The table below lists the net spin moment per atom and mean nearest-neighbour distance of 13 crystals of space group C2/m, calculated with PBE in the unnamed plane-wave code.

```
crystal	net moment per atom (μB)	mean nearest-neighbour distance (Å)
MnCo	1.8	2.4444
Fe4Ni	2.1	2.4682
FeH4Cl2O2	0.4	1.3719
Nb3Co8	0.5	2.5356
K2MgMnF6	0.5	2.2034
Cr3S4	1.3	2.3973
FeNi2B3	0.1	1.9570
Mn3Fe2CoPt2	2.2	2.5960
Fe3Se4	0.6	2.3925
Nb4CrN5	0.2	2.1339
Fe3Pt2	1.8	2.5773
TiNbMo2O8	0.2	2.0084
Nb4VN5	0.0	2.1459
```

Crystals with a larger mean nearest-neighbour distance mostly have a larger net spin moment per atom as well. It does not hold for Nb4VN5 and FeH4Cl2O2. Here the crystal with the larger mean nearest-neighbour distance, Nb4VN5 (2.1459 Å against 1.3719 Å), is also the one whose net spin moment per atom is smaller (0.0 μB against 0.4 μB).

Nb3Co8 and Cr3S4 are a further exception. Nb3Co8 has the larger mean nearest-neighbour distance (2.5356 Å against 2.3973 Å), yet its net spin moment per atom is smaller (0.5 μB against 1.3 μB). For the 4 crystals that contain niobium, the mean net spin moment per atom is 0.2 μB, while the other crystals average 1.2 μB.